We calculated the formation energies of 15 crystals that contain arsenic using PBEsol as implemented in GPAW 26.7.0. The table below collects the values. The average atomic mass came from the formula alone, not from the calculations.

| crystal | structure | formation energy (eV/atom) | mean atomic mass (u) |
|---|---|---|---|
| CeIrAs | P6_3/mmc | -0.97 | 136 |
| Ca3Ag3As2P | P-62c | -0.80 | 69 |
| Sc4AlGaAs6 | P3m1 | -0.65 | 61 |
| HfNbAs4 | Cm | -0.62 | 95 |
| GaAl3As4 | Cm | -0.40 | 56 |
| AlGa3As2P2 | Fmm2 | -0.38 | 56 |
| Ga3InAs4 | Cc | -0.26 | 78 |
| Al2Ga2In4Sb3As5 | Amm2 | -0.19 | 87 |
| MnInAsSe | R3m | -0.15 | 81 |
| In2CdGeAs4 | I-42m | -0.13 | 89 |
| Sn4AsP3 | Pm-3m | -0.09 | 80 |
| MoAs2 | I4/mmm | -0.04 | 82 |
| AlCd3Ni3As | Pmm2 | -0.02 | 77 |
| Ga5BSb5As | Pmm2 | 0.03 | 87 |
| In4BSb3As2 | Cm | 0.05 | 99 |

There was no obvious pattern connecting the mean atomic mass to the formation energy in this set.